### Calculated minimum direct gaps of crystals of space group I4/mcm

For 8 crystals of space group I4/mcm I ran HSE06@PBE calculations in GPAW. The table shows the resulting minimum direct gaps. The crystal structures come from a prior r2SCAN relaxation. The mean atomic mass in the table is taken from the formula and is not a calculation result.

<table>
<tr><th>crystal</th><th>minimum direct gap (eV)</th><th>mean atomic mass (u)</th></tr>
<tr><td>AlTlTe2</td><td>1.013</td><td>122</td></tr>
<tr><td>KIF4</td><td>4.452</td><td>40</td></tr>
<tr><td>KInS2</td><td>3.192</td><td>55</td></tr>
<tr><td>InTlSe2</td><td>1.123</td><td>119</td></tr>
<tr><td>KClF4</td><td>5.518</td><td>25</td></tr>
<tr><td>TlS</td><td>1.500</td><td>118</td></tr>
<tr><td>Na3SeO4F</td><td>5.817</td><td>26</td></tr>
<tr><td>KBrF4</td><td>5.052</td><td>32</td></tr>
</table>

I get the largest minimum direct gap for Na3SeO4F, 5.817 eV, and the smallest minimum direct gap for AlTlTe2, 1.013 eV. The mean atomic mass and the minimum direct gap run against each other fairly well: a higher mean atomic mass mostly means a smaller minimum direct gap, with some exceptions.

It doesn't hold for every pair. For Na3SeO4F I get a mean atomic mass of 26 u and a minimum direct gap of 5.817 eV, for KClF4 a mean atomic mass of 25 u and a minimum direct gap of 5.518 eV, so Na3SeO4F has the higher mean atomic mass but its minimum direct gap is larger. Replacing one element by the next one down its group (KClF4 5.518 eV, KBrF4 5.052 eV, KIF4 4.452 eV) lowers the minimum direct gap every time.